Calculated distance to the site's neighbours and change in volume per atom for point defects in crystals that contain titanium

Below are 11 point defects in crystals that contain titanium with their distance to the site's neighbours and change in volume per atom, each calculated with PET-MAD-S 1.6 using UPET.

| crystal | crystal structure | defect | mean distance to neighbours (Å) | change in volume (%) |
|---|---|---|---|---|
| Sr2ZrTiO6 | I4/m | Ni-doped, cell of 40 atoms | 1.9199 | −1.2 |
| ZrTi3N4 | Cmmm | 25% O | 2.2677 | 0.9 |
| ZrTi2N3 | I4/mmm | W-doped, cell of 30 atoms | 2.2109 | 0.1 |
| TiTaAlC | P-3m1 | 25% Nb | 2.1831 | 0.4 |
| HfTi7Si8 | Pm | 3.12% Al | 2.6376 | 0.4 |
| Ti3Pt3Si2Ge | P-6 | Zr-doped, cell of 27 atoms | 3.0106 | 1.3 |
| TiN | rock salt | 6.25% S | 2.3290 | 3.5 |
| Ti8Al4CN3 | P-3m1 | 25% Ga | 2.9028 | −0.4 |
| NaTiO2 | R-3m | 14.3% Hf | 2.0955 | 2.8 |
| Ti2TaNbSi4 | Pmmm | Al-doped, cell of 32 atoms | 2.7651 | 0.6 |
| TiSi | Pnma | 12.5% Nb | 2.6421 | 0.2 |

TiN with 6.25% S has the largest change in volume per atom in the table (3.5 %), and Ni-doped Sr2ZrTiO6 has the smallest (−1.2 %). There is no evident relation between change in volume per atom and distance to the site's neighbours in these data. Mean change in volume per atom: −0.1 % for the 3 crystals that contain zirconium, 1.1 % for the rest.